## Calculated density of states near the Fermi level and mean nearest-neighbour distance of crystals of three elements

This table covers 9 crystals of three elements. For each crystal it gives the density of states near the Fermi level and mean nearest-neighbour distance. The values come from calculations with PBEsol in VASP.

```
crystal,DOS within 0.2 eV of the Fermi level (states/eV per atom),mean nearest-neighbour distance (Å)
Mg2ZnTe3 (P-3m1),0.249,2.90
Ga2SbP (R-3m),0.427,2.62
La2NiSi3 (P-6m2),0.802,2.60
InPd2Ge (Pmn2_1),0.308,2.57
NbPb2B (R3m),0.514,2.57
GaCuC (half-Heusler),0.033,2.20
Ta2Nb4C3 (Cm),0.332,2.18
Hf4CrN5 (I4/m),0.374,2.18
AlFe3B (Pm-3m),0.733,2.04
```

The mean nearest-neighbour distance ranges from 2.04 Å for AlFe3B to 2.90 Å for Mg2ZnTe3. For these crystals, knowing the mean nearest-neighbour distance does not help to guess the density of states near the Fermi level. Ga2SbP and La2NiSi3 have nearly the same mean nearest-neighbour distance: 2.62 Å and 2.60 Å. Their densities of states near the Fermi level differ clearly: 0.427 states/eV per atom and 0.802 states/eV per atom.